Crystals that contain phosphorus and their calculated shear modulus, density, formation energy and bulk modulus

The shear modulus, density, formation energy and bulk modulus of 7 crystals that contain phosphorus were calculated with PET-MAD-S 1.6, using UPET, and are collected in the table.

| crystal | structure | shear modulus (GPa) | density (g/cm³) | formation energy (eV/atom) | bulk modulus (GPa) |
|---|---|---|---|---|---|
| Cu4BiP3S4 | Pm | 28 | 4.98 | −0.2537 | 71.7 |
| Al5SbAsP3 | R3m | 40 | 3.12 | −0.5689 | 70.3 |
| Al2GaP3 | P3m1 | 48 | 2.93 | −0.6658 | 79.8 |
| Y3GaP4 | Pm-3m | 45 | 4.31 | −1.3011 | 81.7 |
| Ga5As2P2N | R3m | 46 | 4.93 | −0.3319 | 82.6 |
| In3AsP2 | Pmn2_1 | 28 | 5.01 | −0.3735 | 61.6 |
| Al6Sb3As2P | P31m | 33 | 3.81 | −0.3906 | 60.4 |

The lowest formation energy in the table is that of Y3GaP4 (−1.3011 eV/atom), and the highest formation energy is that of Cu4BiP3S4 (−0.2537 eV/atom). Crystals with a higher formation energy tend to have a higher density. The tendency does not hold for Al5SbAsP3 relative to Y3GaP4: with −0.5689 eV/atom against −1.3011 eV/atom, Al5SbAsP3 has the higher formation energy, but its density of 3.12 g/cm³ is lower than that of Y3GaP4, 4.31 g/cm³. Averaged over the 3 crystals that contain gallium, the formation energy is −0.7663 eV/atom. For the remaining crystals, the mean is −0.3967 eV/atom.